## The transverse speed of sound, volume per atom, band gap and bulk modulus of crystals that contain arsenic

For this part of the work we calculated the transverse speed of sound, volume per atom, band gap and bulk modulus of 14 crystals that contain arsenic, using PBE+D3(BJ) as implemented in CP2K, and the results are collected in the table below.

| crystal | transverse speed of sound (km/s) | volume per atom (Å³) | band gap (eV) | bulk modulus (GPa) |
|---|---|---|---|---|
| CdSnAs2 (R-3m) | 2.1 | 22.8 | 0.00 | 69 |
| SnAs (rock salt) | 2.4 | 23.9 | 0.00 | 70 |
| CdSnAs2 (P-4m2) | 1.9 | 28.6 | 0.00 | 52 |
| InAs (zinc blende) | 2.1 | 28.8 | 0.00 | 54 |
| Sn2AsP (P4/mmm) | 2.6 | 22.7 | 0.00 | 74 |
| Ga2In2Bi3As (R3m) | 1.5 | 33.1 | 0.00 | 41 |
| SrAgAs (P6_3/mmc) | 2.4 | 24.4 | 0.00 | 54 |
| AlIn2As3 (P3m1) | 2.4 | 26.6 | 0.15 | 59 |
| Al3Ga3Sb3AsP2 (P31m) | 2.9 | 24.9 | 0.24 | 64 |
| Al2SbAs (P3m1) | 2.9 | 26.0 | 0.33 | 60 |
| AlBAs2 (P-4m2) | 3.9 | 18.1 | 0.70 | 91 |
| Al4SbAs2P (Pm) | 3.3 | 23.6 | 0.74 | 70 |
| Al4SbAs3 (Pmm2) | 3.1 | 24.3 | 0.84 | 67 |
| Ga3AsP2 (Imm2) | 3.3 | 21.2 | 1.20 | 79 |

Of all the entries, AlBAs2 shows the highest transverse speed of sound, namely 3.9 km/s, and Ga2In2Bi3As the lowest, namely 1.5 km/s. Looking across the table, the transverse speed of sound and the band gap mostly move together, so that a higher transverse speed of sound usually comes with a larger band gap. Against this trend, Sn2AsP combines a higher transverse speed of sound than AlIn2As3 (2.6 km/s versus 2.4 km/s) with a band gap that is smaller (0.00 eV versus 0.15 eV). If we group together the 3 crystals that contain indium, their mean transverse speed of sound comes to 2.0 km/s, while the other crystals average 2.8 km/s.